# Maximum atomic spin moment and formation energy of crystals of space group Pnma

For 8 crystals of space group Pnma, maximum atomic spin moment and formation energy were calculated with PBEsol, using GPAW 26.7.0. The results are tabulated below. Atomic masses were taken from the formulas. They are not calculation output.

| crystal | max. spin moment of an atom (μB) | formation energy (eV/atom) | mean atomic mass (u) |
|---|---|---|---|
| FeCoP | 1.6 | -0.64 | 48.58 |
| TiFeO3 | 3.5 | -2.15 | 30.34 |
| Co3C | 1.0 | 0.07 | 47.20 |
| MnCoB | 1.1 | -0.35 | 41.56 |
| FeAs | 0.9 | -0.30 | 65.38 |
| MnSe2 | 2.4 | -0.40 | 70.96 |
| VAlO3 | 1.8 | -2.52 | 25.18 |
| YVO3 | 1.7 | -3.01 | 37.57 |

Of all entries, Co3C shows the highest formation energy (0.07 eV/atom) and YVO3 the lowest (-3.01 eV/atom). Formation energy and maximum atomic spin moment tend to move in opposite directions: where formation energy is higher, maximum atomic spin moment is usually smaller. The tendency does not hold for TiFeO3 and YVO3. Despite a higher formation energy (-2.15 eV/atom against -3.01 eV/atom), TiFeO3 has a larger maximum atomic spin moment, 3.5 μB against 1.7 μB. For the 3 crystals that contain oxygen, the mean formation energy comes to -2.56 eV/atom. The other crystals give -0.32 eV/atom.